The following 6 crystals of space group C2/m that contain sulfur are shown with volume per atom and density. The calculations used r2SCAN and were run in VASP.

<table>
<tr><th>crystal</th><th>volume per atom (Å³)</th><th>density (g/cm³)</th></tr>
<tr><td>Pb4SeS3</td><td>27.3</td><td>7.62</td></tr>
<tr><td>Pb2SO5</td><td>15.7</td><td>6.97</td></tr>
<tr><td>Sn4SeS3</td><td>25.2</td><td>5.36</td></tr>
<tr><td>Na2Ag4S3</td><td>20.2</td><td>5.25</td></tr>
<tr><td>Ge4SeS3</td><td>20.2</td><td>4.78</td></tr>
<tr><td>Ge3SnS4</td><td>21.1</td><td>4.56</td></tr>
</table>

No clear link between volume per atom and density appears in these data. Density is the mean atomic mass divided by the volume per atom. With mass in u and volume in Å³, multiply by 1.6605 to get g/cm³. At 7.62 g/cm³, the density of Pb4SeS3 is the highest here. The density of Ge3SnS4, 4.56 g/cm³, is the lowest.